Each row of the table belongs to one of 6 crystals of space group Cm and gives effective hole mass and mean nearest-neighbour distance, calculated with LDA in CP2K 2026.2.

\begin{tabular}{lrr}
\hline
crystal & hole mass (mₑ) & mean nearest-neighbour distance (Å) \\
\hline
YScGaN3 & 0.48 & 2.035 \\
Al4GaBN6 & 0.79 & 1.774 \\
Al3BN4 & 0.84 & 1.717 \\
CdSnI3Br & 0.85 & 2.921 \\
AlIn3As2P2 & 0.10 & 2.469 \\
Zn4TeSe3 & 0.23 & 2.444 \\
\hline
\end{tabular}

At the top of the range, CdSnI3Br reaches an effective hole mass of 0.85 mₑ. At the bottom stands AlIn3As2P2 with 0.10 mₑ. No clear link between the mean nearest-neighbour distance and the effective hole mass can be seen here. On average, the effective hole mass is 0.70 mₑ for the 3 crystals that contain nitrogen and 0.39 mₑ for the others.